This screening covered 9 crystals that contain antimony. Their band gaps were computed with LDA in VASP and are collected in the table. Before these calculations, all structures were relaxed with a different method, r2SCAN+D3(BJ). Mean atomic masses were not computed in this study but derived from the formulas.

| crystal | structure | mean atomic mass (u) | band gap (eV) |
|---|---|---|---|
| Bi3SbTe6 | R3m | 151.4 | 0.26 |
| Bi4Sb2Te9 | C2/m | 148.5 | 0.29 |
| BiSbTe3 | R3m | 142.7 | 0.21 |
| BiSbI6 | P312 | 136.5 | 1.82 |
| YSbI6 | R3 | 121.5 | 2.51 |
| Sb4Te3Se2S | Cm | 106.0 | 0.18 |
| Sb6Te4Se4S | Cm | 105.9 | 0.26 |
| Ga3BSb2N2 | Pm | 61.4 | 0.00 |
| SbPO4 | P2_1/m | 36.1 | 4.00 |

The mean atomic mass and the band gap appear to vary independently here.